**Crystals of two elements: volume per atom and minimum direct gap**

For 16 crystals of two elements, the volume per atom and minimum direct gap given here were calculated with rev-vdW-DF2, using VASP. The mean atomic mass is taken from the formula of each crystal, not from the calculations.

```
crystal            mean atomic mass (u)  volume per atom (Å³)  minimum direct gap (eV)
GeI4 (P-43m)                     116.05                 43.10                     0.56
PbI2 (P3m1)                      153.67                 42.42                     2.13
PbI2 (CdI2 type)                 153.67                 42.38                     2.12
SbI3 (R-3)                       125.62                 40.98                     1.97
HgI2 (P4_2/nmc)                  151.46                 40.75                     0.94
KI (Cmcm)                         83.00                 40.72                     3.64
PbCl2 (Cmce)                      92.70                 31.47                     2.99
InS (R3m)                         73.44                 26.57                     0.61
GaP (P6_3/mmc)                    50.35                 24.72                     0.85
AlS (R-3m)                        29.52                 21.86                     2.50
PbO (wurtzite)                   111.60                 21.61                     2.04
ZrS3 (P2_1/m)                     46.85                 20.71                     1.19
SbF5 (P6_3/mmc)                   36.12                 16.53                     3.86
GeF2 (P2_12_12_1)                 36.88                 15.75                     4.40
SnO2 (rutile)                     50.24                 12.40                     0.77
BP (zinc blende)                  20.89                 11.69                     3.45
```

Where the mean atomic mass is higher, the volume per atom is mostly larger as well. For SnO2 (mean atomic mass 50.24 u, volume per atom 12.40 Å³) and AlS (mean atomic mass 29.52 u, volume per atom 21.86 Å³), the tendency fails: the higher mean atomic mass belongs to SnO2, yet its volume per atom is smaller. The 6 crystals that contain iodine have a mean volume per atom of 41.73 Å³, and the others one of 20.33 Å³. The volume per atom is largest for GeI4 and smallest for BP, with values of 43.10 Å³ and 11.69 Å³.